We report here the distance to the site's neighbours and change in volume per atom of 9 point defects in crystals that contain aluminium, as calculated at the PET-MAD-S 1.6 level in UPET.

```
crystal      crystal structure                      defect  mean distance to neighbours (Å)  change in volume (%)
Al2GaN3                 P6_3mc                     4.17% O                             1.99                   0.0
AlIn3N4                    R3m   C-doped, cell of 32 atoms                             2.14                   0.5
AlMoB                     Cmcm  Pb-doped, cell of 30 atoms                             2.55                   2.8
Al3Ga3As4P2                 Cm                    11.1% Hg                             2.57                   1.1
LaAlO3                    R-3c                      25% Sr                             2.69                  −0.2
Al5GaAs2P4                  Cm  Se-doped, cell of 36 atoms                             2.70                   0.7
AlAs                 NiAs type  Cd-doped, cell of 48 atoms                             2.76                   1.0
InAlSb2                    R3m  Pb-doped, cell of 28 atoms                             2.97                   2.2
Mg5Al3                      C2                      10% Cd                             3.03                  −0.3
```

For the crystals in the table, the distance to the site's neighbours and the change in volume per atom appear to be unrelated. With distances to the site's neighbours of 2.55 Å and 2.57 Å, Pb-doped AlMoB and Al3Ga3As4P2 with 11.1% Hg are nearly matched, but the change in volume per atom of Pb-doped AlMoB is 2.8 % and that of Al3Ga3As4P2 with 11.1% Hg is 1.1 %.